I ran PET-OMat-S calculations in UPET for 9 silicon vacancies and collected their maximum shift of a host atom, outward shift of the neighbours and defect formation energy in the table below.

| crystal | crystal structure | defect | max. shift of a host atom (Å) | mean outward shift of neighbours (Å) | defect formation energy (eV) |
|---|---|---|---|---|---|
| Si4SnC5 | R3m | Si vacancy (site 4 of 4), cell of 39 atoms | 0.257 | 0.2 | 6.522 |
| SiGe | I-4m2 | Si vacancy (next to 4 Si), −0.8% biaxial strain in the (001) plane, cell of 29 atoms | 0.399 | -0.4 | 3.299 |
| Si7Ge6Sn | R3m | Si vacancy (site 7 of 7), cell of 41 atoms | 0.293 | -0.2 | 2.598 |
| ZrTiSi2 | Pmc2_1 | Si vacancy (next to 2 Si, 3 Ti and 4 Zr), cell of 31 atoms | 0.111 | 0.0 | 2.318 |
| ZrCuSiP | P4/nmm | Si vacancy, cell of 31 atoms | 0.050 | 0.0 | 2.045 |
| Ti3NbSi4 | Pmmm | Si vacancy (site 1 of 2), cell of 31 atoms | 0.077 | 0.0 | 1.965 |
| Co2NiSi6 | P-3m1 | Si vacancy (next to 3 Co, 1 Ni and 6 Si), cell of 35 atoms | 0.129 | 0.0 | 1.927 |
| CoNi3Si8 | Cmmm | Si vacancy (next to 4 Ni), cell of 23 atoms | 0.058 | 0.0 | 1.349 |
| Si4Ge3C | P-43m | Si vacancy, cell of 31 atoms | 0.412 | 0.4 | 1.275 |

The maximum shift of a host atom ranges from 0.050 Å for the Si vacancy in ZrCuSiP to 0.412 Å for the Si vacancy in Si4Ge3C. Set side by side, the maximum shifts of a host atom and defect formation energies of these crystals show no clear pattern.

The defects are neutral, and their energies are for atoms exchanged with the pure elements.